A computational survey of shear modulus and mean nearest-neighbour distance in crystals of space group R3 that contain oxygen

Calculated values of the shear modulus and mean nearest-neighbour distance are presented for 16 crystals of space group R3 that contain oxygen. The calculations were carried out with MACE 0.3.16 at the MACE-MPA-0 level.

<table>
<tr><th>crystal</th><th>shear modulus (GPa)</th><th>mean nearest-neighbour distance (Å)</th></tr>
<tr><td>La5YO9</td><td>29.9</td><td>2.383</td></tr>
<tr><td>GaIn2BiO6</td><td>51.5</td><td>2.103</td></tr>
<tr><td>LiSn2SbO6</td><td>40.6</td><td>2.092</td></tr>
<tr><td>YGa2BiO6</td><td>55.0</td><td>2.043</td></tr>
<tr><td>LuScAlInO6</td><td>78.8</td><td>2.013</td></tr>
<tr><td>LuSc2AlO6</td><td>86.1</td><td>2.007</td></tr>
<tr><td>Y3Al4InO12</td><td>76.0</td><td>2.006</td></tr>
<tr><td>KLi2Ta2Nb2AgO12</td><td>33.0</td><td>1.997</td></tr>
<tr><td>Ca2TiGeO6</td><td>58.2</td><td>1.981</td></tr>
<tr><td>Ga3InO6</td><td>75.0</td><td>1.973</td></tr>
<tr><td>Li4TaNbVBiO12</td><td>42.8</td><td>1.942</td></tr>
<tr><td>Al3In3WO12</td><td>27.8</td><td>1.941</td></tr>
<tr><td>YAl3O6</td><td>97.0</td><td>1.920</td></tr>
<tr><td>Mg2TiGeO6</td><td>82.3</td><td>1.918</td></tr>
<tr><td>LuAl6GaO12</td><td>111.3</td><td>1.899</td></tr>
<tr><td>RbNiP3O9</td><td>29.6</td><td>1.664</td></tr>
</table>

No clear relationship between the shear modulus and the mean nearest-neighbour distance emerges from this table.